Below are the distance to the site's neighbours, density of states near the Fermi level and change in volume per atom of 10 point defects in crystals that contain tellurium. These were computed, not measured. We used PBE+D3(BJ) as run in VASP.

```
crystal      crystal structure                                          defect  mean distance to neighbours (Å)  DOS within 0.4 eV of the Fermi level (states/eV per atom)  change in volume (%)
PdPtTe2                    R3m                       P-doped, cell of 28 atoms                            2.319                                                      0.480                 -1.78
HfTiTe2Se2                P3m1                                        12.5% As                            2.617                                                      0.362                 -1.05
HfTe2                CdI2 type                      Cl-doped, cell of 27 atoms                            2.677                                                      0.302                 -0.32
Zr2AlAsTe2               P-4m2                                        12.5% Ge                            2.784                                                      0.270                  0.01
ZrTiTe4                   P2/m                      Hf-doped, cell of 24 atoms                            2.856                                                      0.411                  1.66
TiMo3Te8                    Pm                                        12.5% Bi                            2.903                                                      0.535                  0.70
Sn2TeSeS2                 P3m1  25% Ga, +1% biaxial strain in the (0001) plane                            2.917                                                      0.256                  1.88
ZrTe2                CdI2 type   25% I, +1% biaxial strain in the (0001) plane                            2.966                                                      0.470                  2.52
In2Sb2Te5Se                 Cm                                          20% Bi                            3.104                                                      0.366                  0.57
In2Te3                    R-3m                                        4.76% Bi                            3.142                                                      0.371                 -0.08
```

Knowing the density of states near the Fermi level did not help to predict the change in volume per atom here. The two were not clearly related. The density of states near the Fermi level was highest for TiMo3Te8 with 12.5% Bi (0.535 states/eV per atom) and lowest for Sn2TeSeS2 with 25% Ga (0.256 states/eV per atom).